## Densities of states near the Fermi level of crystals of space group I4/mmm

The densities of states near the Fermi level given here for 13 crystals of space group I4/mmm were obtained by calculation, with LDA as the method and FLEUR as the code. Structural relaxation was carried out earlier with PBE, and the relaxed structures served as input for these calculations. The mean atomic mass is taken from the chemical formula and does not depend on the calculations.

| crystal | DOS within 0.2 eV of the Fermi level (states/eV per atom) | mean atomic mass (u) |
|---|---|---|
| RuMo4 | 0.867 | 97.0 |
| Zn5Te4S | 0.300 | 86.9 |
| TaNi3 | 0.384 | 89.3 |
| NbRe2 | 0.811 | 155.1 |
| ScCu3 | 0.486 | 58.9 |
| Pt2Si | 0.253 | 139.4 |
| Y2InPb5 | 0.578 | 166.1 |
| Al2In | 0.417 | 56.3 |
| ZrSi3 | 0.501 | 43.9 |
| Al2Pb | 0.485 | 87.1 |
| CuPt2O3 | 0.584 | 83.6 |
| TiAl2Co2 | 0.948 | 43.9 |
| ZrIn8 | 0.730 | 112.2 |

Looking at the density of states near the Fermi level column, TiAl2Co2 stands at the top with 0.948 states/eV per atom, whereas Pt2Si, at 0.253 states/eV per atom, has the lowest density of states near the Fermi level of the table. Sorting the table by mean atomic mass does not bring the density of states near the Fermi level into any recognisable order.